Crystals that contain oxygen and their band gap, effective electron mass and mean nearest-neighbour distance

Using CP2K at the PBE level, we obtain the band gap, effective electron mass and mean nearest-neighbour distance for 8 crystals that contain oxygen. The table below summarizes them. Unlike the other columns, the mean atomic mass requires no calculation, since the formula determines it.

```
crystal    structure  band gap (eV)  electron mass (mₑ)  mean atomic mass (u)  mean nearest-neighbour distance (Å)
AgBiO2          C2/c            1.1                 0.5                    87                                 2.28
Sr2ZrHfO6     P4/mbm            3.8                 0.7                    54                                 2.20
Sr3ZnPtO6       R-3c            2.4                 0.4                    56                                 2.19
LuInO3           R32            2.2                 0.3                    68                                 2.18
ScNbPb2O6     P4/mmm            1.3                 0.4                    65                                 2.17
Ca2TiGeO6     P4/mmm            1.8                 0.4                    30                                 2.06
ScInCu2O4       C2/m            0.9                 0.5                    44                                 1.94
LaYP2O8        I-4m2            5.4                 2.5                    35                                 1.71
```

A higher mean atomic mass tends to go with a larger mean nearest-neighbour distance in this table. One exception concerns LuInO3 and Sr2ZrHfO6: LuInO3 has the higher mean atomic mass, 68 u compared with 54 u, but its mean nearest-neighbour distance, 2.18 Å, is smaller than the 2.20 Å of Sr2ZrHfO6. The mean nearest-neighbour distance spans a range from 1.71 Å for LaYP2O8 to 2.28 Å for AgBiO2.

The band gaps from PBE tend to be smaller than those found by measurement.